## Results for crystals of space group P-4m2: maximum zone-centre phonon frequency without LO shift and elastic constant C33

Using PBE in VASP 6.6.1, we obtain the maximum zone-centre phonon frequency without LO shift and elastic constant C33 of 18 crystals of space group P-4m2. The table below lists the results.

| crystal | max. phonon at Γ, no LO shift (cm⁻¹) | C33 (GPa) |
|---|---|---|
| Li2MnCoP2 | 413.15 | 114.78 |
| AlBN2 | 926.85 | 502.04 |
| InBAs2 | 558.31 | 142.78 |
| Li2CuS2 | 443.61 | 57.31 |
| Ga2SbAs | 223.68 | 83.57 |
| YGaP2 | 324.63 | 106.63 |
| RbScZnN2 | 471.17 | 82.02 |
| Be2TeS | 568.41 | 117.79 |
| In2SbP | 264.70 | 68.34 |
| TiAlN2 | 644.06 | 277.79 |
| Al4AsP3 | 450.52 | 119.22 |
| Si3Ge | 477.01 | 140.78 |
| Zn3Sn2PbP6 | 338.98 | 93.11 |
| Mg2PbP2 | 255.64 | 115.20 |
| Si3Sn | 441.77 | 117.73 |
| Cd2SeS | 235.74 | 61.18 |
| HfSiC2 | 736.43 | 274.52 |
| Ge3C | 529.40 | 165.64 |

On the whole, the elastic constant C33 rises with the maximum zone-centre phonon frequency without LO shift, with some exceptions. The tendency does not hold for Li2CuS2 and Mg2PbP2. With 443.61 cm⁻¹ against 255.64 cm⁻¹, Li2CuS2 has the higher maximum zone-centre phonon frequency without LO shift, yet its elastic constant C33 is lower: 57.31 GPa against 115.20 GPa.